**The ionisation energy and band gap of films with (0001) faces**

Here we report calculated ionisation energy and band gap for 19 films with (0001) faces. All values come from HSE06@PBE calculations run in GPAW. We used structures that had previously been relaxed with PBEsol.

| crystal | crystal structure | film | ionisation energy (eV) | band gap (eV) |
|---|---|---|---|---|
| In2S3(0001) | R-3c | 11.7 Å | 7.40 | 1.694 |
| Si(0001) | P6_3/mmc | 9.5 Å, H-capped | 4.95 | 1.492 |
| SiSn(0001) | P6_3/mmc | 13.8 Å, H-capped | 4.81 | 1.041 |
| Si3N4(0001) | – | 7 Å, N at the surface | 6.68 | 3.345 |
| CaMg2Bi2(0001) | P-3m1 | 15.2 Å | 4.03 | 1.240 |
| Se2C5O8(0001) | – | 8 Å, Se at the surface | 5.68 | 2.644 |
| Si7Se2O12(0001) | – | 13 Å, Se at the surface | 7.17 | 3.623 |
| Al2O3(0001) | P3_121 | 11.0 Å | 8.36 | 5.301 |
| CO2(0001) | P3_221 | 7.7 Å | 10.64 | 7.587 |
| SiO2(0001) | P3_121 | 10.9 Å | 9.72 | 5.664 |
| YOF(0001) | R-3m | 12.5 Å | 7.61 | 6.350 |
| GaInO3(0001) | R-3 | 9.4 Å | 7.66 | 3.481 |
| Bi2O3(0001) | R-3c | 4.6 Å | 5.27 | 2.864 |
| SiGe(0001) | P6_3/mmc | 19.3 Å, H-capped | 4.77 | 1.386 |
| Mg2Pt3O8(0001) | R-3m | 9.7 Å | 8.34 | 3.539 |
| Ga2O3(0001) | R-3c | 9.0 Å | 8.23 | 4.625 |
| Lu2O3(0001) | P-3m1 | 11.3 Å | 7.99 | 5.817 |
| Si5Se2O8(0001) | – | 9 Å, Se at the surface | 7.17 | 3.564 |
| In2O3(0001) | R-3c | 9.7 Å | 7.71 | 2.810 |

Of all the entries, CO2(0001) reaches the highest ionisation energy (10.64 eV), while CaMg2Bi2(0001) has the lowest ionisation energy (4.03 eV). On the whole, the band gap rises with the ionisation energy.

Mg2Pt3O8(0001) and YOF(0001) run against this pattern. Mg2Pt3O8(0001) has the higher ionisation energy (8.34 eV vs. 7.61 eV), and still its band gap, 3.539 eV, is smaller than the 6.350 eV found for YOF(0001). For YOF(0001) and GaInO3(0001) the ionisation energy is nearly the same, 7.61 eV and 7.66 eV, whereas the band gap differs clearly: 6.350 eV for YOF(0001) and 3.481 eV for GaInO3(0001). The 13 crystals that contain oxygen have a mean ionisation energy of 7.81 eV, compared with 5.44 eV for the rest.